The formation energy, mean nearest-neighbour distance and density below are computed values. We got them with PET-OMat-S+D3(BJ) in UPET, for 13 crystals that contain phosphorus.

| crystal | structure | formation energy (eV/atom) | mean nearest-neighbour distance (Å) | density (g/cm³) |
|---|---|---|---|---|
| In4SbAs2P | Aem2 | -0.12 | 2.63 | 5.4 |
| In5As2P3 | R3m | -0.17 | 2.57 | 5.1 |
| TaNbP2 | Imm2 | -1.03 | 2.51 | 9.0 |
| Al2In2SbAsP2 | Pm | -0.21 | 2.48 | 4.4 |
| Ga5Sb3AsP | P1 | -0.17 | 2.48 | 5.3 |
| Ga2In2SbP3 | Cmm2 | -0.17 | 2.47 | 4.9 |
| AlGaIn2As2P2 | Cmm2 | -0.28 | 2.45 | 4.6 |
| AlGa3As2P2 | Cm | -0.38 | 2.38 | 4.3 |
| Na3PS4 | P-42_1c | -1.03 | 2.34 | 2.3 |
| CsZnPS4 | I-4 | -0.67 | 2.28 | 2.9 |
| AlB2AsP2 | Imm2 | -0.17 | 2.07 | 3.5 |
| B5P3N2 | Imm2 | -0.44 | 1.71 | 3.2 |
| Al3B3P2N4 | Amm2 | -0.51 | 1.62 | 2.4 |

The mean nearest-neighbour distance runs from 1.62 Å for Al3B3P2N4 up to 2.63 Å for In4SbAs2P. Put the density next to the mean nearest-neighbour distance. Mostly, when one goes up, so does the other. But look at B5P3N2 and Na3PS4. B5P3N2 has the higher density, 3.2 g/cm³ against 2.3 g/cm³. Yet its mean nearest-neighbour distance is smaller: 1.71 Å against 2.34 Å.